### Table of mean nearest-neighbour distance, lattice parameter c, Fermi velocity and density of states near the Fermi level for crystals of the NiAs type

The values in this table are calculated mean nearest-neighbour distance, lattice parameter c, Fermi velocity and density of states near the Fermi level for 10 crystals of the NiAs type, obtained with PBEsol as implemented in VASP.

| crystal | mean nearest-neighbour distance (Å) | c (Å) | mean Fermi velocity (×10⁵ m/s) | DOS within 0.2 eV of the Fermi level (states/eV per atom) |
|---|---|---|---|---|
| AgPt | 2.770 | 9.4041 | 8.5 | 0.4 |
| CoNi | 2.446 | 8.0128 | 3.2 | 1.0 |
| AsTe | 2.941 | 7.5013 | 8.9 | 0.6 |
| YSb | 3.094 | 7.4143 | 5.2 | 0.2 |
| ScAs | 2.739 | 6.5476 | 5.0 | 0.2 |
| GeC | 2.188 | 5.2031 | 6.7 | 0.3 |
| CrN | 1.998 | 5.0990 | 3.6 | 0.7 |
| CoSi | 2.295 | 4.9749 | 5.4 | 0.5 |
| NiSi | 2.333 | 4.7474 | 7.2 | 0.4 |
| CoB | 1.955 | 3.7497 | 5.3 | 0.2 |

Of all entries, YSb has the largest mean nearest-neighbour distance (3.094 Å) and CoB the smallest (1.955 Å). A larger mean nearest-neighbour distance is, as a rule, accompanied by a larger lattice parameter c.

YSb and AgPt go against this tendency. The mean nearest-neighbour distance of YSb is larger (3.094 Å against 2.770 Å), yet its lattice parameter c is smaller: 7.4143 Å against 9.4041 Å. The mean nearest-neighbour distance hardly differs between AgPt (2.770 Å) and ScAs (2.739 Å), while the lattice parameter c does: 9.4041 Å against 6.5476 Å.